# Calculated work function and mean nearest-neighbour distance for sheets that contain tantalum

For 11 sheets that contain tantalum, work function and mean nearest-neighbour distance as calculated with PBEsol using GPAW.

| crystal | work function (eV) | mean nearest-neighbour distance (Å) |
|---|---|---|
| Ta3NbSe8 | 5.490 | 2.58 |
| TaWSe4 | 5.350 | 2.54 |
| TiTaTe2S2 | 4.716 | 2.54 |
| TaMo3Se8 | 5.379 | 2.53 |
| TaMoTe2S2 | 4.524 | 2.51 |
| Ta3Se4S2 | 4.869 | 2.51 |
| Ta2SeS3 | 5.818 | 2.48 |
| TaMoSe2S2 | 5.705 | 2.45 |
| Ta3MoS8 | 5.992 | 2.43 |
| TaMo3S8 | 5.850 | 2.40 |
| TaNbSe2O2 | 5.934 | 2.25 |

The largest mean nearest-neighbour distance belongs to Ta3NbSe8 at 2.58 Å, the smallest mean nearest-neighbour distance to TaNbSe2O2 at 2.25 Å. On the whole, the larger the work function, the smaller the mean nearest-neighbour distance. For Ta3NbSe8 the work function is larger than for TaMoTe2S2 (5.490 eV, 4.524 eV), but the mean nearest-neighbour distance is larger (2.58 Å, 2.51 Å).